Here I report calculated density of states near the Fermi level and work function for 11 films that contain silicon. All values come from PBE calculations carried out in CP2K 2026.2. All structures were relaxed with PBEsol prior to the calculations reported here.

```
crystal        crystal structure    film  DOS within 0.2 eV of the Fermi level (states/eV per atom)  work function (eV)
TaSi2(0001)               P6_422   6.6 Å                                                      0.815               4.368
Co2PtSi6(001)               Immm  17.1 Å                                                      0.387               4.874
PdSi(010)                   Pnma   5.2 Å                                                      0.387               4.536
CoSi2(110)              fluorite  11.3 Å                                                      0.470               4.926
TiNiSi(100)                 Pnma   9.1 Å                                                      0.649               4.765
NiSi2(111)              fluorite  12.4 Å                                                      0.304               4.502
CoPdSi2(100)                P2_1  13.8 Å                                                      0.478               4.675
Co2NiSi6(100)               Immm   7.5 Å                                                      0.530               5.030
NiPdSiGe(001)             P2_1/m  12.0 Å                                                      0.388               4.586
TiSiGe(010)                 Fdd2   8.6 Å                                                      0.852               3.704
WSi2(101)                 I4/mmm   8.9 Å                                                      0.432               5.147
```

In these data, knowing the work function of a crystal says little about its density of states near the Fermi level.